## Electron affinity and band gap computed for a set of films that contain carbon

We ran PBE calculations in the unnamed plane-wave code on 9 films that contain carbon and collected their electron affinity and band gap in the table below.

```
crystal             crystal structure              film  electron affinity (eV)  band gap (eV)
GeC(10-10)                   wurtzite  14.1 Å, H-capped                   1.836           2.51
SiC(110)                  zinc blende   4.6 Å, H-capped                   2.520           2.73
CO2(001)                     P4_12_12             7.1 Å                   3.710           5.46
ZrCdSeC(11-20)                   P3m1             8.0 Å                   3.743           0.87
Si3Ge3Sn2C2(010)                   Cm             3.8 Å                   3.945           0.82
Si3Ge2Sn2C3(11-20)                R3m             3.6 Å                   4.030           0.76
GePb4C3(11-20)                   P3m1             3.9 Å                   4.039           0.66
Si2GeSnC2(11-20)                 P3m1             7.1 Å                   4.198           0.15
SiGe2Sn3C6(010)                    Cm            15.3 Å                   4.491           0.49
```

The band gap and the electron affinity mostly move in opposite directions here, with a few crystals out of step. Take CO2(001) (band gap 5.46 eV, electron affinity 3.710 eV) and GeC(10-10) (band gap 2.51 eV, electron affinity 1.836 eV). The first has the larger band gap, but its electron affinity is larger, which goes against the trend.

The mean electron affinity is 4.166 eV among the 4 crystals that contain tin and 3.170 eV among the rest. The electron affinity ranges from 1.836 eV for GeC(10-10) up to 4.491 eV for SiGe2Sn3C6(010).